### A table of formation energy and lattice parameter a for crystals of space group P3m1 that contain arsenic

Using VASP 6.6.1 at the HSE06 level, the formation energy and lattice parameter a were worked out for 8 crystals of space group P3m1 that contain arsenic, as the table shows.

| crystal | formation energy (eV/atom) | a (Å) |
|---|---|---|
| Ga6SbAs4P | -0.40 | 4.0289 |
| Mg2HgAs2 | -0.42 | 4.2704 |
| Mg4ZnHgAs4 | -0.50 | 4.2134 |
| In2SbAs | -0.26 | 4.4650 |
| Al2SbAs | -0.41 | 4.1754 |
| Al5InAs6 | -0.57 | 4.0524 |
| Ga2SbAs | -0.31 | 4.1673 |
| GaInAs2 | -0.38 | 4.1597 |

The highest formation energy belonged to In2SbAs (-0.26 eV/atom), the lowest to Al5InAs6 (-0.57 eV/atom). The formation energies did not follow the lattice parameters a in any evident way.